The table lists effective electron masses for 6 crystals of four elements, calculated with LDA (VWN) in FLEUR MaX-R8.1. These calculations start from structures that had already been relaxed with PBE+D3(BJ). The mean atomic mass is fixed by the chemical formula rather than computed.

\begin{tabular}{lrrr}
\hline
crystal & structure & mean atomic mass (u) & electron mass (mₑ) \\
\hline
Cd3Bi2S2Cl8 & C2/m & 73.53 & 0.715 \\
HfPtSe2S2 & Pm & 99.27 & 0.495 \\
MgAl2SiO6 & P-3m1 & 20.23 & 0.456 \\
In2BrClO2 & Pmm2 & 62.83 & 0.270 \\
AlBAsN & P-6m2 & 31.68 & 0.247 \\
GaInSeS & R3m & 73.89 & 0.102 \\
\hline
\end{tabular}

Sorting the crystals by mean atomic mass leaves the effective electron masses without a clear trend. No crystal here exceeds the effective electron mass of Cd3Bi2S2Cl8, which is 0.715 mₑ, and none falls below that of GaInSeS, which is 0.102 mₑ.

Calculations of this kind do not show whether all of these crystals can be made, and some of them exist only on paper.